**Table of net spin moment per atom and degree of spin polarisation near the Fermi level for crystals that contain iron**

The net spin moment per atom and degree of spin polarisation near the Fermi level of 11 crystals that contain iron were calculated with PBE, using SIESTA, and are given in the table. All structures had been relaxed with PBEsol before these calculations. Mean atomic mass is not a calculated result. It follows from the formula.

| crystal | structure | mean atomic mass (u) | net moment per atom (μB) | degree of spin polarisation (%) |
|---|---|---|---|---|
| Fe3CoNi | Fmm2 | 57 | 2.0 | 49 |
| Fe3Ni2Pt | P3m1 | 80 | 1.7 | 63 |
| FeCoB | Ima2 | 42 | 1.0 | 19 |
| Ti2MnFe | P4/mmm | 52 | 0.1 | 42 |
| FeNiPt2 | Pmmm | 126 | 1.1 | 43 |
| FeCo | I4_1/amd | 57 | 2.1 | 54 |
| FeCoAuPd | Pmmm | 105 | 1.3 | 68 |
| FeCo2 | I4/mmm | 58 | 1.9 | 49 |
| FeOsBi2I2 | P2/m | 153 | 0.2 | 4 |
| NaLaTaFeO6 | F-43m | 49 | 0.5 | 8 |
| Fe2NiRu | P4/mmm | 68 | 1.4 | 11 |

Net spin moment per atom spans from 0.1 μB for Ti2MnFe to 2.1 μB for FeCo. On the whole, degree of spin polarisation near the Fermi level follows net spin moment per atom: the larger the net spin moment per atom, the higher the degree of spin polarisation near the Fermi level, with exceptions. One exception: the net spin moment per atom of Fe3CoNi is larger than that of FeCoAuPd, 2.0 μB against 1.3 μB, yet its degree of spin polarisation near the Fermi level, 49 %, is lower than 68 %. Likewise, NaLaTaFeO6 has a larger net spin moment per atom than Ti2MnFe (0.5 μB vs. 0.1 μB) but a lower degree of spin polarisation near the Fermi level (8 % vs. 42 %). The 5 crystals that contain cobalt have a mean net spin moment per atom of 1.7 μB, the rest 0.8 μB.